This table holds calculated density of states near the Fermi level and Fermi velocity for 13 crystals that contain nickel. The method is optB88-vdW, and the program is SIESTA. The geometries come from an earlier relaxation with PBE, not from the method used for the values. Unlike the other columns, the mean atomic mass is taken from the formula alone.

```
crystal   structure  DOS within 0.2 eV of the Fermi level (states/eV per atom)  mean Fermi velocity (×10⁵ m/s)  mean atomic mass (u)
Ni3Ir          R-3m                                                      1.808                             2.3                  92.1
NiCu         P4/nmm                                                      1.099                             2.6                  61.1
Ni3Pt          P2/m                                                      1.409                             2.7                  92.8
NiRu           Cmmm                                                      1.831                             2.8                  79.9
NiAu           R-3m                                                      1.254                             2.9                 127.8
MnFeNi2        Pmmm                                                      0.893                             3.0                  57.0
NiPt           R-3m                                                      1.524                             3.2                 126.9
FeNi3    Cu3Au type                                                      0.746                             3.2                  58.0
BeFeNi2      P4/mmm                                                      0.525                             4.2                  45.6
MnNiAs2       P-3m1                                                      0.601                             4.6                  65.9
NiPtTe2       P-3m1                                                      0.660                             5.0                 127.2
NiAuSb2       P-3m1                                                      0.441                             6.5                 124.8
AlNiAg         I4mm                                                      0.393                             7.3                  64.5
```

The Fermi velocity ranges from 2.3 ×10⁵ m/s for Ni3Ir up to 7.3 ×10⁵ m/s for AlNiAg. Crystals with a higher density of states near the Fermi level mostly have a lower Fermi velocity. NiCu and NiPt are one counterexample. The density of states near the Fermi level of NiPt (1.524 states/eV per atom) is higher than that of NiCu (1.099 states/eV per atom), but the Fermi velocity of NiPt (3.2 ×10⁵ m/s) is higher than that of NiCu (2.6 ×10⁵ m/s).